Calculated maximum gap near the Fermi level and maximum atomic spin moment of phosphorus-doped crystals

The maximum gap near the Fermi level and maximum atomic spin moment below were calculated for 8 phosphorus-doped crystals with HSE06, using the unnamed code.

\begin{tabular}{lrrrr}
\hline
crystal & crystal structure & defect & max. gap near the Fermi level (eV) & max. spin moment of an atom (μB) \\
\hline
GaAgO2 & Pna2\_1 & P-doped, cell of 32 atoms & 0.95 & 0.3 \\
YGaO3 & P6\_3cm & P-doped, cell of 30 atoms & 1.53 & 0.3 \\
TiZnO3 & R3c & P-doped, cell of 40 atoms & 1.78 & 0.4 \\
Mg2V2O7 & C2/m & P-doped, cell of 33 atoms & 1.58 & 0.4 \\
LiTaO3 & R3c & P-doped, cell of 40 atoms & 1.84 & 0.4 \\
Sr2Hf3O8 & C2/m & P-doped, cell of 26 atoms & 2.11 & 0.5 \\
LaVO4 & P2\_1/c & P-doped, cell of 24 atoms & 2.14 & 0.6 \\
BiFeO3 & R3c & P-doped, cell of 40 atoms & 3.03 & 4.1 \\
\hline
\end{tabular}

The largest maximum gap near the Fermi level belongs to P-doped BiFeO3 (3.03 eV), the smallest to P-doped GaAgO2 (0.95 eV). As maximum atomic spin moment rises, maximum gap near the Fermi level mostly rises too.